Calculated maximum atomic spin moment and density of states near the Fermi level of 12 point defects in crystals that contain manganese. Method PBE, program CP2K 2026.2. Prior structure relaxation: PBEsol.

```
crystal     crystal structure                                                defect  max. spin moment of an atom (μB)  DOS within 0.4 eV of the Fermi level (states/eV per atom)
MnCoP                    Pnma                                                 25% S                               2.9                                                      0.476
VMnCS                    P3m1                                                 25% N                               2.5                                                      0.605
MnCu2SnS4               I-42m                                                25% Pd                               4.3                                                      0.311
Na2Mn2CS                 P4mm                     C-on-S antisite, cell of 24 atoms                               1.8                                                      0.527
CaMn2Te3                P-3m1  Te vacancy (next to 3 Ca and 3 Mn), cell of 23 atoms                               4.7                                                      0.301
LaMn2Si2               I4/mmm       10% Sb, −1.5% biaxial strain in the (001) plane                               2.2                                                      0.585
Na2Mn2SbAs               P4mm                                                25% Cu                               4.2                                                      0.498
MnB2                   P6/mmm                      O interstitial, cell of 25 atoms                               2.7                                                      0.334
MnNi                CsCl type                                                25% Pt                               3.9                                                      0.663
BaMn2As2               I4/mmm                          Ba vacancy, cell of 24 atoms                               3.6                                                      0.380
TaMnSi                  P-62m                            Ge-doped, cell of 27 atoms                               0.9                                                      0.666
LaMn2Ge2               I4/mmm                            In-doped, cell of 25 atoms                               2.6                                                      0.698
```

On the whole, the larger the maximum atomic spin moment, the lower the density of states near the Fermi level. An exception is Na2Mn2SbAs with 25% Cu: its maximum atomic spin moment is larger than that of the O interstitial in MnB2 (4.2 μB against 2.7 μB), yet its density of states near the Fermi level is higher (0.498 states/eV per atom against 0.334 states/eV per atom). The tendency also fails for MnNi with 25% Pt and the C-on-S antisite in Na2Mn2CS: with a larger maximum atomic spin moment than the C-on-S antisite in Na2Mn2CS (3.9 μB against 1.8 μB), MnNi with 25% Pt still has a higher density of states near the Fermi level (0.663 states/eV per atom against 0.527 states/eV per atom).